**A table of lattice parameter a and maximum zone-centre phonon frequency without LO shift for crystals of space group P3m1 that contain arsenic**

Below you will find 10 crystals of space group P3m1 that contain arsenic. Their lattice parameter a and maximum zone-centre phonon frequency without LO shift were calculated with SevenNet-0, and SevenNet 0.13.0 was the program used.

| crystal | a (Å) | max. phonon at Γ, no LO shift (cm⁻¹) |
|---|---|---|
| In2SbAs | 4.5266 | 181 |
| Cd2AsBr | 4.4995 | 197 |
| GaIn3Sb2As2 | 4.4427 | 192 |
| Hg2AsBr | 4.2589 | 128 |
| Mn3Cu3Sb2As | 4.2484 | 210 |
| Zn4As2S | 4.1045 | 370 |
| Al6AsP5 | 3.9149 | 413 |
| Ni3Si5As | 3.8160 | 381 |
| AlGaAsN | 3.6425 | 600 |
| AlBAsN | 3.2756 | 786 |

Looking down the column, In2SbAs has the largest lattice parameter a in the table (4.5266 Å), while AlBAsN has the smallest (3.2756 Å). One trend stands out: when the maximum zone-centre phonon frequency without LO shift is higher, the lattice parameter a is in most cases smaller. Not every pair follows it. Compare Cd2AsBr and Hg2AsBr: the maximum zone-centre phonon frequency without LO shift of Cd2AsBr is 197 cm⁻¹, that of Hg2AsBr is 128 cm⁻¹, but for the lattice parameter a we find 4.4995 Å for Cd2AsBr and 4.2589 Å for Hg2AsBr, so the lattice parameter a of Cd2AsBr is larger.